# Distance to the site's neighbours and change in volume per atom in a set of bismuth-doped crystals

To get a feel for how such data can be read, we start from a table of 12 bismuth-doped crystals. Their distance to the site's neighbours and change in volume per atom were calculated with PET-OMat-S in UPET.

| crystal | crystal structure | defect | mean distance to neighbours (Å) | change in volume (%) |
|---|---|---|---|---|
| SrCuO2 | P4/mmm | Bi-doped, cell of 32 atoms | 2.21 | 4.0 |
| Si2Ge3SnN8 | Imm2 | Bi-doped, cell of 28 atoms | 2.21 | 6.2 |
| SnSiO4 | Cmmm | Bi-doped, +1.5% biaxial strain in the (001) plane, cell of 24 atoms | 2.21 | 5.4 |
| CaSnO3 | R-3 | Bi-doped, cell of 40 atoms | 2.28 | 1.7 |
| HfSiC2 | R3m | Bi-doped, +2.25% biaxial strain in the (0001) plane, cell of 28 atoms | 2.28 | 0.8 |
| NbSiC2 | P6_3mc | Bi-doped, cell of 32 atoms | 2.30 | 4.1 |
| ZnSnO3 | R32 | Bi-doped, cell of 40 atoms | 2.35 | 3.8 |
| Si | Cmcm | Bi-doped, cell of 60 atoms | 2.68 | 1.2 |
| Cd3Te2Se | Imm2 | Bi-doped, cell of 30 atoms | 2.85 | 2.1 |
| Mn3Cd2Te5 | R3m | Bi-doped, cell of 30 atoms | 3.14 | 0.9 |
| PbTe | rock salt | Bi-doped, cell of 32 atoms | 3.22 | -0.2 |
| Na3Sn | I4/mmm | Bi-doped, cell of 32 atoms | 3.43 | 0.4 |

In most cases, the crystal with the larger change in volume per atom of a pair is also the one whose distance to the site's neighbours is smaller, so one property tends to fall as the other rises. An exception can be found in Bi-doped Cd3Te2Se and Bi-doped HfSiC2. With 2.1 %, Bi-doped Cd3Te2Se has a larger change in volume per atom than Bi-doped HfSiC2 with 0.8 %, yet its distance to the site's neighbours (2.85 Å) is larger than the distance to the site's neighbours of Bi-doped HfSiC2 (2.28 Å). The mean change in volume per atom is 0.9 % for the 3 crystals that contain tellurium and 3.1 % for the crystals that remain.